Calculated density, shear modulus and mean nearest-neighbour distance of crystals of space group P4/mmm

We calculated the density, shear modulus and mean nearest-neighbour distance of 8 crystals of space group P4/mmm with PW91. The runs were done in SIESTA 5.4.2. The table shows the results. Note on the mean atomic mass: it is taken from the formula. It was not calculated.

```
crystal    density (g/cm³)  shear modulus (GPa)  mean atomic mass (u)  mean nearest-neighbour distance (Å)
TaVC2               10.283               218.45                    64                               2.1728
TaNbC2              10.952               230.42                    74                               2.2372
Ba2ZrHfO6            7.102                98.41                    64                               2.2776
FeCu                 8.281                53.13                    60                               2.5227
Al2NiRu              6.860               104.24                    53                               2.5597
Ta2Cu               13.071                51.27                   142                               2.5995
PdIr                16.817               105.66                   149                               2.7467
Cd2SeS               6.228                33.73                    84                               2.8174
```

The shear modulus and the mean nearest-neighbour distance tend to move in opposite directions. A higher shear modulus mostly goes with a smaller mean nearest-neighbour distance. PdIr is an exception. Its shear modulus is higher than that of FeCu (105.66 GPa against 53.13 GPa). But its mean nearest-neighbour distance is larger: 2.7467 Å against 2.5227 Å. The largest value of the shear modulus is 230.42 GPa, for TaNbC2. The smallest is 33.73 GPa, for Cd2SeS. Mean shear modulus of the 3 crystals that contain tantalum: 166.71 GPa. Mean shear modulus of the others: 79.03 GPa.